Computed estimated Vickers hardness, elastic constant C13 and Debye temperature of crystals of four elements

For 10 crystals of four elements, I calculated the estimated Vickers hardness, elastic constant C13 and Debye temperature with PET-OMAD-S in UPET, and the results are in the table below. The average atomic mass column needs no calculation beyond the formula itself.

| crystal | structure | estimated Vickers hardness (GPa) | C13 (GPa) | elastic Debye temperature (K) | mean atomic mass (u) |
|---|---|---|---|---|---|
| AlIn4Sb4As | R3m | 3.52 | 26 | 217 | 104.8 |
| AlIn2AsN2 | I-4m2 | 4.26 | 97 | 287 | 59.9 |
| AlIn2As2P | I-4m2 | 4.41 | 49 | 280 | 72.9 |
| Al2GaSb2As | P3m1 | 4.43 | 28 | 281 | 73.7 |
| Ga2In3As3P2 | R3m | 4.59 | 34 | 277 | 77.1 |
| GaIn2AsP2 | I-4m2 | 4.68 | 51 | 287 | 72.7 |
| Ga3In2As4P | R3m | 4.73 | 32 | 280 | 76.9 |
| Al2GaAs2N | I-4m2 | 6.89 | 74 | 406 | 47.9 |
| Ga6AsPN4 | P3m1 | 8.98 | 75 | 445 | 48.4 |
| Al6GaBN8 | P-42m | 18.69 | 162 | 889 | 22.2 |

Where the elastic constant C13 is higher, the mean atomic mass tends to be lower. Against this, AlIn2AsN2 has a higher elastic constant C13 than Al2GaAs2N (97 GPa against 74 GPa), while its mean atomic mass is higher: 59.9 u against 47.9 u. Another case is Ga2In3As3P2, which has a higher elastic constant C13 than Al2GaSb2As (34 GPa vs. 28 GPa) and still ends up with a higher mean atomic mass: 77.1 u, compared with 73.7 u for Al2GaSb2As. The 4 crystals that contain nitrogen have a mean elastic constant C13 of 102 GPa, and the others one of 37 GPa.